## A table of mean nearest-neighbour distance and Fermi velocity for crystals that contain nitrogen

Below you will find 10 crystals that contain nitrogen. Their mean nearest-neighbour distance and Fermi velocity were calculated with PBEsol, and VASP was the program used.

| crystal | structure | mean nearest-neighbour distance (Å) | mean Fermi velocity (×10⁵ m/s) |
|---|---|---|---|
| Ni2BrN | P-4m2 | 1.99 | 2.336 |
| HfCrNO | R3m | 2.08 | 2.547 |
| TaCrCN | P3m1 | 2.09 | 2.819 |
| CrWN2 | P-6m2 | 2.09 | 3.401 |
| TiWN | R3m | 2.08 | 4.040 |
| Sn2NCl | P-4m2 | 2.36 | 4.187 |
| GaInSbN | R3m | 2.18 | 5.284 |
| TaWN | P3m1 | 2.13 | 6.255 |
| LaHfN2 | P4/mmm | 2.44 | 7.667 |
| ZrNbCN | P4/mmm | 2.24 | 7.895 |

The highest Fermi velocity belongs to ZrNbCN, at 7.895 ×10⁵ m/s. At the other end sits Ni2BrN, whose Fermi velocity of 2.336 ×10⁵ m/s is the lowest in the table. As a general pattern, the Fermi velocity tends to be higher where the mean nearest-neighbour distance is larger. Some crystals may not follow it.

Exceptions do occur, such as TaCrCN compared with TiWN. With 2.09 Å against 2.08 Å, TaCrCN has the larger mean nearest-neighbour distance, but its Fermi velocity (2.819 ×10⁵ m/s) is lower than that of TiWN (4.040 ×10⁵ m/s). Splitting the table into two groups helps. Those that contain chromium, 3 crystals in all, average 2.922 ×10⁵ m/s in Fermi velocity, compared with 5.381 ×10⁵ m/s for the rest.